Crystals that contain silicon, calculated volume per atom, elastic constant C11, formation energy and elastic constant C12

UPET calculations with PET-OMat-S gave the volume per atom, elastic constant C11, formation energy and elastic constant C12 of the 11 crystals that contain silicon set out in the table.

```
crystal               volume per atom (Å³)  C11 (GPa)  formation energy (eV/atom)  C12 (GPa)
VSi4C5 (R3m)                         10.72        419                       -0.13      107.6
LiFe3Co3Si4 (R3m)                    11.56        310                       -0.38      137.7
TiCrSiC3 (P3m1)                      11.56        303                        0.09      114.9
Ti3Nb3SiGe2 (P-62m)                  16.40        276                       -0.63      102.3
ZrNi6Si4 (P-6m2)                     12.28        273                       -0.67      139.2
Co3Ni2Si10 (R-3m)                    12.92        239                       -0.43      120.9
Mn2AuSi (P4/mmm)                     13.45        213                       -0.12       80.5
Pd2Ir2SiGe (P-6m2)                   14.47        201                       -0.20      352.4
Ni2AgSi (Heusler)                    12.59        167                       -0.07      167.9
YCd2Si2 (P-3m1)                      22.49        121                       -0.18       42.6
In2Si (antifluorite)                 26.02         53                        0.18       45.0
```

Volume per atom and elastic constant C11 broadly run against each other here: a larger volume per atom usually comes with a lower elastic constant C11. Ti3Nb3SiGe2 goes against this: its volume per atom is larger than that of Ni2AgSi (16.40 Å³ against 12.59 Å³), yet its elastic constant C11 is higher (276 GPa against 167 GPa).